Results table: density, mean nearest-neighbour distance and density of states near the Fermi level of crystals that contain platinum

For 16 crystals that contain platinum, the density, mean nearest-neighbour distance and density of states near the Fermi level were calculated in GPAW 26.7.0 at the LDA level and are listed below. Mean atomic masses were derived from the formulas, not obtained from the calculations.

| crystal | structure | density (g/cm³) | mean atomic mass (u) | mean nearest-neighbour distance (Å) | DOS within 0.2 eV of the Fermi level (states/eV per atom) |
|---|---|---|---|---|---|
| Pt3SnS4 | Pmmm | 8.8 | 104.0 | 2.32 | 0.18 |
| Al2Pt | I4/mmm | 9.4 | 83.0 | 2.56 | 0.23 |
| LiAgPtSn | F-43m | 11.2 | 107.2 | 2.74 | 0.30 |
| Al2CuPt | P-6m2 | 9.3 | 78.1 | 2.54 | 0.33 |
| Pt3PbS4 | Pmmm | 9.5 | 115.1 | 2.35 | 0.41 |
| PtGe | zinc blende | 10.7 | 133.9 | 2.38 | 0.42 |
| PtPbTeSe | R3m | 10.5 | 152.2 | 2.73 | 0.42 |
| Al3Pt | Cu3Au type | 7.9 | 69.0 | 2.74 | 0.43 |
| ScAlCdPt | F-43m | 9.4 | 94.9 | 2.79 | 0.44 |
| TiZnPt2 | Heusler | 14.6 | 125.9 | 2.65 | 0.68 |
| AgPt3 | Cu3Au type | 19.3 | 173.3 | 2.76 | 0.85 |
| MnFeNi4Pt2 | Pmmm | 13.1 | 92.0 | 2.53 | 0.93 |
| CuPt2 | I4/mmm | 18.6 | 151.2 | 2.61 | 1.17 |
| V3Pt | Pm-3n | 11.0 | 87.0 | 2.43 | 1.32 |
| Pt9Re | P-6m2 | 21.9 | 194.2 | 2.71 | 1.49 |
| CeInPt | P-62m | 11.7 | 150.0 | 2.85 | 1.55 |

The highest density of states near the Fermi level in the table belongs to CeInPt (1.55 states/eV per atom), the lowest to Pt3SnS4 (0.18 states/eV per atom). Crystals with a higher density of states near the Fermi level mostly have a higher density as well, though not in every case.

Compare ScAlCdPt with LiAgPtSn. The density of states near the Fermi level of ScAlCdPt is higher (0.44 states/eV per atom against 0.30 states/eV per atom), yet its density (9.4 g/cm³) is lower than that of LiAgPtSn (11.2 g/cm³). Splitting the table, the 4 crystals that contain aluminium average 0.36 states/eV per atom in density of states near the Fermi level, while the remaining ones average 0.81 states/eV per atom. Densities from LDA are usually slightly too high, because its volumes are slightly smaller than measured.